**Calculated volume per atom and band gap for crystals that contain oxygen**

Below are the volume per atom and band gap of 18 crystals that contain oxygen. They were calculated with the unnamed code, using HSE06.

| crystal | structure | volume per atom (Å³) | band gap (eV) |
|---|---|---|---|
| SrRuO3 | I4/mcm | 11.949 | 0.0 |
| BaNbO3 | cubic perovskite | 13.590 | 0.0 |
| Ag2O | antifluorite | 15.762 | 0.0 |
| Ba3Ti2TaO9 | P-3m1 | 12.984 | 0.0 |
| CdO | wurtzite | 16.310 | 1.1 |
| ZnCd5O6 | P31m | 15.484 | 1.2 |
| SrGeO3 | cubic perovskite | 10.945 | 2.1 |
| GdBi2ClO4 | P4/mmm | 17.008 | 2.4 |
| CaGeO3 | cubic perovskite | 10.386 | 2.8 |
| TeO3 | Pnma | 11.763 | 2.9 |
| RbNbO3 | P4mm | 16.543 | 3.1 |
| PbTiO3 | P4mm | 13.577 | 3.2 |
| ZrTiO4 | Pmmm | 11.571 | 3.5 |
| ZrSnO4 | Pmma | 12.402 | 3.6 |
| Ca2Ti2SO5 | Fmm2 | 14.013 | 3.7 |
| Na3LiC2O6 | P-6m2 | 12.169 | 4.9 |
| ZrO2 | fluorite | 10.860 | 5.0 |
| SiO2 | C222_1 | 15.492 | 7.4 |

In these results, volume per atom and band gap did not appear to be related in any clear way. At 17.008 Å³, GdBi2ClO4 showed the largest volume per atom of the table. CaGeO3 showed the smallest volume per atom, at 10.386 Å³. A similar volume per atom did not mean a similar band gap: SrRuO3 and Na3LiC2O6 had 11.949 Å³ and 12.169 Å³, yet 0.0 eV and 4.9 eV. Of the entries, 3 contain zirconium. Their mean volume per atom was 11.611 Å³, compared with 13.865 Å³ for the others. The calculations did not settle whether every crystal listed can be made. Some are known only on paper.